### Overview of volume per atom and lattice parameter c in crystals of space group P-31m that contain tin

The table below lists the volume per atom and lattice parameter c of 7 crystals of space group P-31m that contain tin, all calculated with PBE in VASP. Measured volumes are usually slightly smaller than those from PBE, so the densities here are likely to be slightly low.

| crystal | volume per atom (Å³) | c (Å) |
|---|---|---|
| Sc10FeGe6Sn | 19.7 | 5.955 |
| Hf10MnSn7 | 21.2 | 5.877 |
| Nb10FeSn7 | 19.2 | 5.635 |
| Ti8V2CuSn6 | 18.2 | 5.465 |
| V10ZnSn7 | 16.9 | 5.386 |
| Hg2SnF6 | 17.7 | 4.981 |
| Li2SnF6 | 11.3 | 4.629 |

The lattice parameter c and the volume per atom go roughly together in this table, in that a larger lattice parameter c usually comes with a larger volume per atom. This does not hold for Sc10FeGe6Sn and Hf10MnSn7. The lattice parameter c of Sc10FeGe6Sn is larger (5.955 Å against 5.877 Å), but its volume per atom of 19.7 Å³ is smaller than the 21.2 Å³ of Hf10MnSn7. In this set, Li2SnF6 has the smallest volume per atom, at 11.3 Å³, and Hf10MnSn7 the largest volume per atom, at 21.2 Å³.